### Computed density of states near the Fermi level, work function and net spin moment per atom for a set of films with (111) faces

The following table gathers calculated values of the density of states near the Fermi level, work function and net spin moment per atom for 14 films with (111) faces. All of them come from PBEsol calculations carried out in VASP.

| crystal | crystal structure | film | DOS within 0.2 eV of the Fermi level (states/eV per atom) | work function (eV) | net moment per atom (μB) |
|---|---|---|---|---|---|
| Ni2Pd3(111) | – | 11 Å, Ni at the surface | 1.892 | 4.943 | 0.534 |
| Fe(111) | fcc | 5.9 Å | 1.794 | 5.303 | 0.967 |
| CuRu3(111) | Cu3Au type | 8.6 Å | 1.651 | 5.154 | 0.246 |
| Ni6CuAg(111) | – | 8 Å, Ag at the surface | 1.322 | 5.123 | 0.375 |
| Fe3Ni(111) | – | 8 Å, Fe at the surface | 1.257 | 5.068 | 2.014 |
| Ni2Ag3Pt3(111) | – | 9 Å, Pt at the surface | 1.208 | 5.673 | 0.188 |
| AlFe3(111) | Cu3Au type | 6.2 Å | 1.193 | 4.954 | 1.609 |
| CoCu3(111) | Cu3Au type | 8.2 Å | 1.180 | 4.989 | 0.332 |
| Co(111) | fcc | 18.0 Å | 1.077 | 5.162 | 1.610 |
| FeCu(111) | – | 8 Å, Fe at the surface | 1.020 | 5.240 | 1.293 |
| MnPt3(111) | – | 9 Å, Mn at the surface | 0.985 | 5.335 | 1.093 |
| FeCo3(111) | Cu3Au type | 6.0 Å | 0.939 | 5.139 | 1.864 |
| Fe2Ni3Pt3(111) | – | 8 Å, Pt at the surface | 0.818 | 5.487 | 1.056 |
| La2MnAl3Ga3(111) | – | 10 Å, Al at the surface | 0.602 | 3.968 | 0.222 |

The net spin moment per atom does not follow the density of states near the Fermi level in any recognisable way across this set. In this set, no crystal exceeds Fe3Ni(111) in net spin moment per atom (2.014 μB), and none falls below Ni2Ag3Pt3(111) (0.188 μB).